### Minimum direct gap, entropy at 298 K and shear modulus of crystals of space group I4_1/amd

We ran PBEsol calculations in Quantum ESPRESSO for 10 crystals of space group I4_1/amd and report their minimum direct gap, entropy at 298 K and shear modulus in the following table. The mean atomic mass is listed for reference and follows from the formula, not from any calculation.

```
crystal,minimum direct gap (eV),mean atomic mass (u),entropy at 298 K (J/(K·mol of atoms)),shear modulus (GPa)
HfO2,4.755,70,20.6,48.32
YTaO4,4.388,56,23.1,42.77
CaWO4,4.353,48,23.8,27.35
GeO2,2.930,35,15.8,89.78
YVO4,2.904,34,19.2,50.58
ZrTiO4,3.464,34,19.4,54.01
ScAsO4,3.589,31,17.7,71.70
TiO2,2.465,27,17.4,58.04
CaCrO4,2.265,26,20.2,29.50
ScPO4,4.961,23,14.0,84.28
```

- At the top of the range in shear modulus sits GeO2 with 89.78 GPa, and at the bottom CaWO4 with 27.35 GPa.
- As a rule, the entropy at 298 K tends to be lower where the shear modulus is higher.
- Compare HfO2 and CaCrO4: HfO2 has a higher shear modulus, 48.32 GPa against 29.50 GPa, and still its entropy at 298 K of 20.6 J/(K·mol of atoms) is higher than the 20.2 J/(K·mol of atoms) of CaCrO4.